Calculated values of surface energy and band gap for films with (010) faces

This table collects calculated values of surface energy and band gap for 10 films with (010) faces. The calculations used r2SCAN as implemented in VASP.

| crystal | crystal structure | film | surface energy (J/m²) | band gap (eV) |
|---|---|---|---|---|
| HfVO4(010) | Cmmm | 9.9 Å | 0.99 | 0.00 |
| Al3As2P(010) | Imm2 | 11.9 Å | 0.87 | 1.46 |
| InAlN2(010) | Cm | 8.3 Å | 1.79 | 1.40 |
| Ta2WMo2(010) | Fmmm | 4.6 Å | 2.89 | 0.00 |
| TiGeO4(010) | Cmmm | 6.5 Å | 0.89 | 2.21 |
| WMo2C3(010) | Cm | 4.3 Å | 3.72 | 0.00 |
| Ag2S(010) | Cmcm | 6.9 Å | 0.25 | 2.12 |
| Ti2N2O(010) | Cc | 7.7 Å | 1.39 | 1.97 |
| ZrHfN2(010) | C2/m | 7.9 Å | 2.66 | 0.00 |
| HfTiSiGe(010) | P2_1/m | 5.5 Å | 1.71 | 0.00 |

Averaged over the 3 crystals that contain hafnium, the band gap is 0.00 eV. For the remaining crystals the mean is 1.31 eV. As a rule, a larger band gap goes with a lower surface energy, though the rule need not hold for every pair. One exception is InAlN2(010). Its band gap of 1.40 eV exceeds the 0.00 eV of HfVO4(010), but its surface energy (1.79 J/m²) is higher than that of HfVO4(010) (0.99 J/m²).